The table below lists the maximum atomic spin moment, density, volume per atom and lattice parameter c of 6 crystals of space group R3. All values were calculated with rVV10 in VASP.

\begin{tabular}{lrrrr}
\hline
crystal & max. spin moment of an atom (μB) & density (g/cm³) & volume per atom (Å³) & c (Å) \\
\hline
TiCrI6 & 3.110 & 5.09 & 35.100 & 19.7973 \\
Cr2SiGeTe6 & 3.032 & 5.58 & 28.849 & 20.6863 \\
Cr2SiGeSe6 & 2.965 & 4.90 & 22.976 & 19.4722 \\
Cr2SiGeS6 & 2.878 & 3.37 & 19.542 & 18.5096 \\
TiCoCl6 & 2.446 & 2.95 & 22.516 & 17.0289 \\
TiAlI6 & 0.787 & 4.82 & 36.020 & 19.9428 \\
\hline
\end{tabular}

On the whole, the density increased with the lattice parameter c, so that crystals with a larger lattice parameter c mostly had a higher density. An exception to this tendency was TiAlI6: its lattice parameter c was larger than that of TiCrI6 (19.9428 Å against 19.7973 Å), yet its density was lower (4.82 g/cm³ against 5.09 g/cm³). In the series Cr2SiGeS6 3.37 g/cm³, Cr2SiGeSe6 4.90 g/cm³, Cr2SiGeTe6 5.58 g/cm³, where a single element was replaced by the next one down its group, the density rose at each step.